## Values of mean nearest-neighbour distance and formation energy for crystals that contain selenium

This table lists the mean nearest-neighbour distance and formation energy of 12 crystals that contain selenium, calculated with PBE+D3(BJ) in GPAW 26.7.0. The mean atomic mass is taken from the formula rather than from the calculations.

```
crystal       structure  mean nearest-neighbour distance (Å)  mean atomic mass (u)  formation energy (eV/atom)
Bi2TeSe2           R-3m                                2.946                 140.7                      −0.310
Nb2Te3Se           P3m1                                2.717                 107.9                      −0.550
In2Se3             R-3m                                2.716                  93.3                      −0.498
Zr2HfSe6          P-31m                                2.671                  92.8                      −1.347
NbWTe2Se2          P3m1                                2.627                 115.0                      −0.463
ZrNb4TeSe9         P3m1                                2.624                  86.7                      −0.878
In4SeS3           P-6m2                                2.560                  79.3                      −0.573
Ti2Se3S           P-3m1                                2.496                  60.8                      −1.201
Al2Ga9InSe12       P31m                                2.468                  72.7                      −0.572
ReW3Se4S4           R3m                                2.444                  98.5                      −0.630
LiGaSeS            P3m1                                2.405                  46.9                      −0.702
Al2AsPSe4S4         P-4                                2.228                  50.3                      −0.433
```

On the whole, a higher mean atomic mass goes along with a larger mean nearest-neighbour distance in this table. Compare ReW3Se4S4 with ZrNb4TeSe9. Although the mean atomic mass of ReW3Se4S4 is higher (98.5 u against 86.7 u), its mean nearest-neighbour distance is smaller, at 2.444 Å against 2.624 Å. Among these, Bi2TeSe2 has the largest mean nearest-neighbour distance (2.946 Å) and Al2AsPSe4S4 has the smallest mean nearest-neighbour distance (2.228 Å).

Some of these crystals exist only on paper, and calculations of this kind can't say whether all of them can be made.